Table of net spin moments per atom for crystals that contain platinum

This table holds calculated net spin moments per atom for 15 crystals that contain platinum. The method is WC, and the program is FLEUR MaX-R8.1. The crystal structures were relaxed beforehand with PBE, a different method from the one used here. The column with the mean atomic mass needs no calculation. The formula fixes it.

| crystal | mean atomic mass (u) | net moment per atom (μB) |
|---|---|---|
| MnFePt6 (P4/mmm) | 160.2 | 1.09 |
| Ni3Pt5 (Cmm2) | 143.9 | 0.49 |
| MnPt (P4/mmm) | 125.0 | 2.19 |
| EuPdPtAs2 (P4/nmm) | 120.7 | 1.36 |
| Fe3CoAg4Pt4 (Pmm2) | 119.9 | 1.06 |
| MnFeCo3Pt3 (P4mm) | 109.1 | 1.50 |
| FeNiPdPt (Pmm2) | 104.0 | 1.13 |
| Ni3Pt (P-6m2) | 92.8 | 0.60 |
| TiCoCuPt (P4mm) | 91.4 | 0.06 |
| Fe3Pt (Cu3Au type) | 90.7 | 2.11 |
| Mn3Pt (Cu3Au type) | 90.0 | 0.49 |
| Ni5Pt (P2/m) | 81.4 | 0.58 |
| MnFe2Ni7Pt2 (Pmmm) | 80.6 | 1.20 |
| Ni7Pt (Fm-3m) | 75.7 | 0.61 |
| Fe2Ni9Pt (P4/mmm) | 69.6 | 0.97 |

In this table the mean atomic mass and the net spin moment per atom show no clear relation. The net spin moment per atom ranges from 0.06 μB for TiCoCuPt up to 2.19 μB for MnPt.